I ran PET-OMAD-S calculations in UPET for 8 crystals of space group P31m that contain boron, and the table gives their lattice parameter a and density.

| crystal | a (Å) | density (g/cm³) |
|---|---|---|
| AlIn3B2N6 | 5.421 | 5.9 |
| Ti3Ta3Si2B | 6.781 | 9.5 |
| B6AsP2N3 | 5.025 | 3.8 |
| Al3Ga2BN6 | 5.277 | 4.4 |
| Al2In3BN6 | 5.575 | 5.7 |
| Al5BN6 | 5.246 | 3.3 |
| B6Sb2PN3 | 5.296 | 5.0 |
| AlB5N6 | 4.595 | 3.5 |

Crystals with a larger lattice parameter a mostly have a higher density as well. The tendency does not hold for Al2In3BN6 and AlIn3B2N6. With 5.575 Å against 5.421 Å, Al2In3BN6 has the larger lattice parameter a, but its density, 5.7 g/cm³, is lower than that of AlIn3B2N6, 5.9 g/cm³. Of the crystals in the table, Ti3Ta3Si2B has the largest lattice parameter a, at 6.781 Å, and AlB5N6 has the smallest lattice parameter a, at 4.595 Å.